This table summarizes calculated values of static permittivity, formation energy, effective hole mass and refractive index for 11 crystals that contain oxygen. Each value comes from PBEsol, as implemented in VASP 6.6.1.

| crystal | structure | static relative permittivity | formation energy (eV/atom) | hole mass (mₑ) | long-wavelength refractive index |
|---|---|---|---|---|---|
| GaBiTeO6 | P312 | 22.27 | -1.4677 | 0.62 | 2.275 |
| SbO2 | C2/c | 20.81 | -1.4876 | 1.27 | 2.330 |
| KNa3Te2O6 | P-3 | 12.50 | -1.5057 | 1.67 | 1.800 |
| Li2SO4 | Cmcm | 11.12 | -1.9759 | 2.24 | 1.616 |
| NbVBi2O8 | I-4m2 | 52.86 | -2.0788 | 0.69 | 2.348 |
| HfGeSn2O8 | P2/m | 15.41 | -2.2115 | 1.60 | 2.146 |
| Si3GeO8 | P2/m | 11.40 | -2.5459 | 1.23 | 1.914 |
| TaNbO5 | Pmc2_1 | 15.39 | -2.7470 | 1.74 | 2.059 |
| HfSi2SnO8 | I-4m2 | 11.76 | -2.7624 | 2.23 | 1.994 |
| ZrHfSi2O8 | I-4m2 | 12.23 | -3.2912 | 2.36 | 2.019 |
| ZrHf3O8 | P2/m | 28.14 | -3.5967 | 1.94 | 2.197 |

Of all entries, NbVBi2O8 shows the highest static permittivity and Li2SO4 the lowest. In most cases, a crystal with a higher static permittivity than another also has a higher refractive index. Not every pair follows this pattern. Although KNa3Te2O6 has a higher static permittivity than HfSi2SnO8, 12.50 versus 11.76, its refractive index of 1.800 is lower than that of HfSi2SnO8, which is 1.994.